### Results for point defects in crystals that contain selenium: substitution energy, distance to the site's neighbours and change in volume per atom

We calculated substitution energy, distance to the site's neighbours and change in volume per atom for 12 point defects in crystals that contain selenium with PET-OMat-S+D3(BJ). UPET was used for all runs. The results are listed below.

| crystal | crystal structure | defect | substitution energy (eV) | mean distance to neighbours (Å) | change in volume (%) |
|---|---|---|---|---|---|
| In2TeSe | P6_3mc | Si-doped, cell of 32 atoms | 1.339 | 2.439 | -0.9 |
| Ga2In2TeSe3 | P3m1 | Cd-doped, cell of 32 atoms | 0.366 | 2.692 | 0.5 |
| ZrSnSeS3 | P3m1 | Br-doped, cell of 24 atoms | -0.661 | 2.793 | 0.1 |
| InSe | P-6m2 | Pb-doped, cell of 32 atoms | 1.075 | 2.834 | 0.9 |
| ZrHfSeS3 | P3m1 | P-doped, cell of 24 atoms | 2.649 | 2.570 | -0.6 |
| GaInSe2 | P3m1 | Zn-doped, cell of 32 atoms | 0.426 | 2.524 | -0.4 |
| Zn2SeS | P6_3mc | N-doped, cell of 32 atoms | 2.647 | 1.980 | -2.7 |
| Hf4SeS7 | P3m1 | Cl-doped, cell of 36 atoms | -0.545 | 2.674 | -0.2 |
| BiSb3Te3Se3 | P1 | Cd-doped, cell of 30 atoms | -0.310 | 2.993 | -1.3 |
| Ga2TeSe | P6_3mc | Ge-doped, cell of 32 atoms | 0.841 | 2.615 | -0.1 |
| ZrSnSe2S2 | P3m1 | N-doped, cell of 24 atoms | 2.785 | 2.184 | -2.2 |
| MoSeS | P6_3mc | P-doped, +1.5% biaxial strain in the (0001) plane, cell of 24 atoms | 1.483 | 2.439 | -0.7 |

The largest change in volume per atom is found for Pb-doped InSe, with 0.9 %. The smallest is found for N-doped Zn2SeS, with -2.7 %. Crystals with a larger change in volume per atom mostly have a larger distance to the site's neighbours as well. The tendency does not hold for Ge-doped Ga2TeSe and Cd-doped BiSb3Te3Se3. Here Ge-doped Ga2TeSe has the larger change in volume per atom, -0.1 % against -1.3 %, but a smaller distance to the site's neighbours, 2.615 Å against 2.993 Å.

The energies below are for neutral defects, with atoms exchanged with the pure elements.